Table of maximum atomic spin moment, density of states near the Fermi level and degree of spin polarisation near the Fermi level for crystals of space group P4mm

In this experiment the maximum atomic spin moment, density of states near the Fermi level and degree of spin polarisation near the Fermi level of 13 crystals of space group P4mm were computed with LDA, and CP2K was used for all runs. The table collects the results. The structures used here had been relaxed beforehand with a different method, PBEsol.

```
crystal     max. spin moment of an atom (μB)  DOS within 0.2 eV of the Fermi level (states/eV per atom)  degree of spin polarisation (%)
FeNiAgPb                                 2.9                                                        1.0                            65.68
CdFeNiPb                                 2.7                                                        1.0                            62.73
ZnFeNiPb                                 2.7                                                        0.8                            60.84
FeNiHgPb                                 2.8                                                        0.9                            59.96
AlFeCoNi                                 2.9                                                        0.9                            58.50
MnFe2Co                                  2.6                                                        0.8                            45.70
Mn2Cu2SbAs                               3.9                                                        0.6                            40.14
Mn3CuAs2                                 3.4                                                        0.7                            28.84
MnAlCdCu                                 3.0                                                        0.4                             7.53
Mn2Zn2SbAs                               3.2                                                        0.6                             5.84
Mn3GaCo3Ge                               2.6                                                        0.9                             4.68
Cr2Cu2AsP                                2.8                                                        0.5                             2.47
MnCdCoSi                                 2.7                                                        0.4                             2.40
```

The degree of spin polarisation near the Fermi level spans from 2.40 % for MnCdCoSi to 65.68 % for FeNiAgPb. Crystals with a higher degree of spin polarisation near the Fermi level tend to have a higher density of states near the Fermi level as well. The degree of spin polarisation near the Fermi level of Mn2Cu2SbAs is higher than that of Mn3GaCo3Ge, 40.14 % compared with 4.68 %, and still its density of states near the Fermi level is lower: 0.6 states/eV per atom for Mn2Cu2SbAs, 0.9 states/eV per atom for Mn3GaCo3Ge. If only the 6 crystals that contain iron are taken, the mean degree of spin polarisation near the Fermi level is 58.90 %. For the crystals that remain it is 13.13 %.